For this sheet I ran N12 calculations in VASP 6.6.1 on 6 crystals that contain strontium. The table gives the resulting mean nearest-neighbour distance and minimum direct gap. Unlike the other columns, the mean atomic mass comes from the formula and not from any calculation.

\begin{tabular}{lrrrr}
\hline
crystal & structure & mean nearest-neighbour distance (Å) & minimum direct gap (eV) & mean atomic mass (u) \\
\hline
SrO & P6\_3/mmc & 2.45 & 2.755 & 51.8 \\
SrSnO3 & I4/mcm & 2.15 & 2.005 & 50.9 \\
SrO & zinc blende & 2.40 & 3.452 & 51.8 \\
SrS2 & Immm & 2.40 & 1.704 & 50.6 \\
SrO & rock salt & 2.56 & 3.470 & 51.8 \\
SrTiO3 & I4/mcm & 2.08 & 1.868 & 36.7 \\
\hline
\end{tabular}

The minimum direct gap ranges from 1.704 eV for SrS2 up to 3.470 eV for SrO (rock salt). Crystals with a higher mean atomic mass mostly have a larger minimum direct gap as well. One counterexample is SrS2 compared with SrTiO3. Its mean atomic mass is higher (50.6 u versus 36.7 u), while its minimum direct gap is smaller (1.704 eV versus 1.868 eV).